The following table gives calculated electron affinity, band gap and mean nearest-neighbour distance for 18 films that contain magnesium. The calculations used PBE and were carried out in the unnamed code.

| crystal | crystal structure | film | electron affinity (eV) | band gap (eV) | mean nearest-neighbour distance (Å) |
|---|---|---|---|---|---|
| MgZn3CdHgO6(10-10) | – | 10 Å, Hg at the surface | 4.79 | 1.239 | 1.97 |
| MgZn2O3(010) | Imm2 | 19.6 Å | 4.58 | 1.506 | 1.97 |
| MgCd2O3(11-20) | P3m1 | 7.0 Å | 4.48 | 1.100 | 2.04 |
| Mg2ZnCdO4(010) | Amm2 | 12.0 Å | 4.41 | 1.050 | 1.98 |
| MgTe(001) | rock salt | 17.9 Å | 4.36 | 0.574 | 2.91 |
| Mg2As2O7(110) | C2/m | 10.4 Å | 4.32 | 3.301 | 1.76 |
| MgHgTeSe(11-20) | R3m | 13.5 Å | 4.26 | 1.004 | 2.67 |
| MgZnCdO3(11-20) | P3m1 | 9.4 Å | 4.26 | 0.835 | 2.03 |
| MgZn3O4(11-20) | P3m1 | 8.2 Å | 4.16 | 1.659 | 1.94 |
| Mg2TiGeO6(0001) | – | 9 Å, Ge at the surface | 3.74 | 3.456 | 1.84 |
| MgZnO2(11-20) | P3m1 | 9.9 Å | 3.67 | 2.058 | 1.95 |
| MgCd4Te4S(010) | Cm | 4.6 Å | 3.50 | 2.136 | 2.66 |
| LiMgP(10-10) | P-62m | 22.7 Å | 3.44 | 0.370 | 2.55 |
| CaMgGe(110) | half-Heusler | 19.2 Å | 3.02 | 0.640 | 2.89 |
| Mg4SiGe(101) | P4/mmm | 10.9 Å | 2.87 | 0.453 | 2.72 |
| Mg2ZnO3(010) | Immm | 4.3 Å | 2.80 | 2.264 | 2.12 |
| MgTiO3(0001) | R-3 | 14.0 Å | 2.00 | 2.288 | 1.88 |
| K2MgMnF6(110) | C2/m | 12.4 Å | 1.27 | 2.203 | 2.13 |

The mean nearest-neighbour distance spans a range from 1.76 Å for Mg2As2O7(110) up to 2.91 Å for MgTe(001). In most rows, a larger band gap is paired with a smaller mean nearest-neighbour distance. Treat this as a tendency, not a rule. MgCd4Te4S(010) and Mg2ZnCdO4(010) go against this tendency. The band gap of MgCd4Te4S(010) (2.136 eV) is larger than that of Mg2ZnCdO4(010) (1.050 eV), yet its mean nearest-neighbour distance (2.66 Å) is larger than the mean nearest-neighbour distance of Mg2ZnCdO4(010) (1.98 Å). K2MgMnF6(110) and MgZn3CdHgO6(10-10) are a further exception. The band gap is larger for K2MgMnF6(110) (2.203 eV) than for MgZn3CdHgO6(10-10) (1.239 eV), but the mean nearest-neighbour distance does not follow, since 2.13 Å for K2MgMnF6(110) is larger than 1.97 Å for MgZn3CdHgO6(10-10).